Crystals that contain tellurium compared by formation energy, minimum direct gap, minimum optical phonon frequency and density

The table lists formation energy, minimum direct gap, minimum optical phonon frequency and density for 6 crystals that contain tellurium, calculated at the PBE level with the unnamed code.

| crystal | formation energy (eV/atom) | minimum direct gap (eV) | min. optical phonon at Γ (cm⁻¹) | density (g/cm³) |
|---|---|---|---|---|
| Ga2Te5 (I4/m) | -0.240 | 1.0 | 58.8 | 5.50 |
| AlInHgTe2Se2 (C2) | -0.456 | 0.8 | 35.0 | 5.60 |
| Mg2Zn2TeSe3 (P3m1) | -0.849 | 0.7 | 34.2 | 4.20 |
| Nb2Pd3Te8 (Pbam) | -0.422 | 0.3 | 10.3 | 6.75 |
| BaLaAgTeO6 (F-43m) | -1.756 | 0.2 | -238.5 | 6.71 |
| KSrLaTeO6 (F-43m) | -1.925 | 2.3 | -247.6 | 5.27 |

The minimum optical phonon frequency ranges from -247.6 cm⁻¹ for KSrLaTeO6 to 58.8 cm⁻¹ for Ga2Te5. A higher formation energy tends to go with a higher minimum optical phonon frequency. Nb2Pd3Te8 and AlInHgTe2Se2 run against this trend. The formation energy of Nb2Pd3Te8 is higher (-0.422 eV/atom against -0.456 eV/atom), but its minimum optical phonon frequency is lower (10.3 cm⁻¹ against 35.0 cm⁻¹).

Negative entries in the phonon table denote imaginary frequencies and indicate that the structure is unstable in this form. Calculations of this kind cannot confirm that every crystal here can be made. Some exist only on paper.